A survey of crystals of two elements: computed volume per atom, density and formation energy

Calculations with VASP 6.6.1 at the PBEsol+SOC level supply the volume per atom, density and formation energy of the 8 crystals of two elements assembled in the table. The column of mean atomic masses derives from the formulas and not from the calculations.

| crystal | mean atomic mass (u) | volume per atom (Å³) | density (g/cm³) | formation energy (eV/atom) |
|---|---|---|---|---|
| InBi2 (P6/mmm) | 177.59 | 30.5 | 9.7 | 0.02 |
| SnPb3 (I-42d) | 185.08 | 30.4 | 10.1 | 0.08 |
| LiIn (R-3m) | 60.88 | 20.7 | 4.9 | -0.20 |
| Sn2C (antifluorite) | 83.14 | 20.4 | 6.8 | 1.32 |
| Ca2C (antifluorite) | 30.72 | 19.9 | 2.6 | 0.29 |
| VRe (CsCl type) | 118.58 | 13.6 | 14.5 | -0.34 |
| Mg2C (antifluorite) | 20.21 | 13.3 | 2.5 | 0.23 |
| HfN (rock salt) | 96.25 | 11.3 | 14.1 | -1.96 |

- At one end of the range of formation energies stands Sn2C with 1.32 eV/atom, at the other HfN with -1.96 eV/atom.
- On the whole, the formation energy and the density move in opposite directions: where the formation energy is higher, the density is usually lower.
- A counterexample is provided by SnPb3, whose formation energy is higher than that of LiIn (0.08 eV/atom against -0.20 eV/atom) while its density is higher (10.1 g/cm³ against 4.9 g/cm³).
- A mean formation energy of 0.61 eV/atom is found for the 3 crystals that contain carbon, whereas the others reach an average of -0.48 eV/atom.